Crystals that contain selenium: bulk modulus and elastic constant C11

Below are the bulk modulus and elastic constant C11 of 12 crystals that contain selenium. None of these values is measured: each was calculated with r2SCAN, using GPAW.

| crystal | structure | bulk modulus (GPa) | C11 (GPa) |
|---|---|---|---|
| LaSe | rock salt | 73.62 | 180 |
| Na3PSe4 | I-43m | 23.32 | 41 |
| HgSe | wurtzite | 49.22 | 68 |
| Ga2GeSe | I-42d | 61.65 | 93 |
| Ga2SiSe | I-42d | 65.91 | 99 |
| ZnIn2Se4 | P-42m | 40.51 | 58 |
| CaSe | rock salt | 52.17 | 116 |
| Cu2Se | Pn-3m | 58.39 | 60 |
| Li2Se | antifluorite | 34.78 | 69 |
| TlSe | I4/mcm | 26.97 | 41 |
| ZnCdSe2 | P3m1 | 56.37 | 82 |
| ZnCd2Se3 | P3m1 | 54.84 | 82 |

There is a general tendency for the elastic constant C11 to rise with the bulk modulus: a higher bulk modulus mostly goes with a higher elastic constant C11. The trend does not hold everywhere. Compare Cu2Se and CaSe, with a bulk modulus of 58.39 GPa and 52.17 GPa respectively. Although Cu2Se has the higher bulk modulus, its elastic constant C11 of 60 GPa is lower than the 116 GPa found for CaSe. The bulk modulus ranges from 23.32 GPa for Na3PSe4 to 73.62 GPa for LaSe.